**Electron affinity, ionisation energy and band gap of sheets that contain tin**

The table lists the electron affinity, ionisation energy and band gap of 14 sheets that contain tin, calculated with r2SCAN+rVV10 in VASP 6.6.1. The crystal structures were relaxed with rev-vdW-DF2 before these calculations.

```
crystal,form,electron affinity (eV),ionisation energy (eV),band gap (eV)
ZrSn2Se6,2 layers,5.7,6.20,0.488
Sn2AsBr,2 layers,4.7,5.26,0.551
PtSnSe4,single layer,4.6,6.23,1.626
SnBiSbTe4,2 layers,4.3,4.88,0.564
MnSnP2S6,2 layers,4.1,5.69,1.569
GeSnSeS,single layer,4.0,4.89,0.841
SnO,3 layers,3.7,4.52,0.780
Ge3SnSe4,2 layers,3.7,4.83,1.120
Sn2SeS,2 layers,3.6,4.51,0.931
Sn2TeSe,2 layers,3.5,4.37,0.827
SnSe,single layer,3.3,4.46,1.142
Sn2PbO3,2 layers,3.0,4.67,1.653
SnPbO2,2 layers,2.8,4.39,1.589
HfSnO3,2 layers,2.5,5.29,2.833
```

The band gap ranges from 0.488 eV for ZrSn2Se6 to 2.833 eV for HfSnO3. Compared pair by pair, the crystal whose band gap is larger usually has the smaller electron affinity.

The tendency does not hold for PtSnSe4 and Sn2TeSe. Although PtSnSe4 has a larger band gap (1.626 eV against 0.827 eV), its electron affinity of 4.6 eV is larger than the 3.5 eV of Sn2TeSe. The 4 crystals that contain oxygen have a mean band gap of 1.714 eV, the others a mean of 0.966 eV.